We calculated volume per atom, Fermi velocity, minimum optical phonon frequency and density for 17 crystals of four elements. All values come from r2SCAN calculations carried out in the unnamed code.

```
crystal   structure  volume per atom (Å³)  mean Fermi velocity (×10⁵ m/s)  min. optical phonon at Γ (cm⁻¹)  density (g/cm³)
InAuPtSn       P3m1                  21.4                            9.03                               68           12.162
GaAuPdSb       P3m1                  19.8                            8.80                               61           10.358
TaAlNiRu       P4mm                  13.9                            3.01                              133           10.952
CuIrWMo        Pmm2                  14.3                            4.31                               98           15.560
HfVSiC       P4/mmm                  14.1                            3.21                             -264            7.912
TaAlCoNi       P4mm                  12.7                            3.93                              141           10.651
HfWCN          P3m1                  11.2                            3.62                              119           14.415
TaNbCN         Pmm2                  11.1                            3.83                              162           11.175
MgZrTlAg      F-43m                  20.7                            4.68                               86            8.560
MgHfTlAg      F-43m                  20.4                            5.64                               89           10.466
AgIrRuMo       P3m1                  15.1                            4.98                               63           13.707
NbVCS           R3m                  12.8                            3.09                              200            6.108
AlGaSbN        Pmm2                  18.5                            7.99                              100            5.212
AlAgPtRu      F-43m                  14.8                            3.79                              139           12.076
MgScTlAg      F-43m                  20.6                            7.20                               78            7.698
ScTaMnCo       P4mm                  14.6                            2.88                              117            9.659
TaAlNiIr       P4mm                  13.8                            5.10                              127           13.794
```

On the whole, volume per atom and Fermi velocity rise together in this table: where the volume per atom is larger, the Fermi velocity is mostly higher too. A departure from this pattern is seen for ScTaMnCo and TaAlCoNi. Their volumes per atom are 14.6 Å³ and 12.7 Å³, so ScTaMnCo has the larger volume per atom, but the Fermi velocities are 2.88 ×10⁵ m/s and 3.93 ×10⁵ m/s, so the Fermi velocity of ScTaMnCo is lower. In Fermi velocity, the table spans from ScTaMnCo, at 2.88 ×10⁵ m/s, up to InAuPtSn, at 9.03 ×10⁵ m/s. Some frequencies in this phonon table are listed as negative. These are imaginary frequencies, and they indicate that the structure is not stable in the form given here.